A table of density of states near the Fermi level and lattice parameter c for crystals of the WC type

This table covers 11 crystals of the WC type. The density of states near the Fermi level and lattice parameter c shown for each were computed with rSCAN, and the runs were done in GPAW.

| crystal | DOS within 0.2 eV of the Fermi level (states/eV per atom) | c (Å) |
|---|---|---|
| CuRu | 1.2 | 4.3299 |
| LuHf | 1.1 | 5.2132 |
| ZrHf | 0.8 | 5.0953 |
| NbAl | 0.6 | 4.6356 |
| AlW | 0.6 | 4.4382 |
| PbBi | 0.6 | 6.0394 |
| AlRu | 0.5 | 3.8593 |
| MoP | 0.4 | 3.1791 |
| SiC | 0.3 | 2.5487 |
| TaAs | 0.1 | 3.4510 |
| TaN | 0.0 | 2.8824 |

If you sort the crystals by density of states near the Fermi level, the lattice parameter c mostly increases along with it, though a few crystals break the pattern. Compare CuRu and PbBi. The density of states near the Fermi level is higher for CuRu (1.2 states/eV per atom against 0.6 states/eV per atom), but the lattice parameter c of CuRu is smaller (4.3299 Å against 6.0394 Å), contrary to the trend.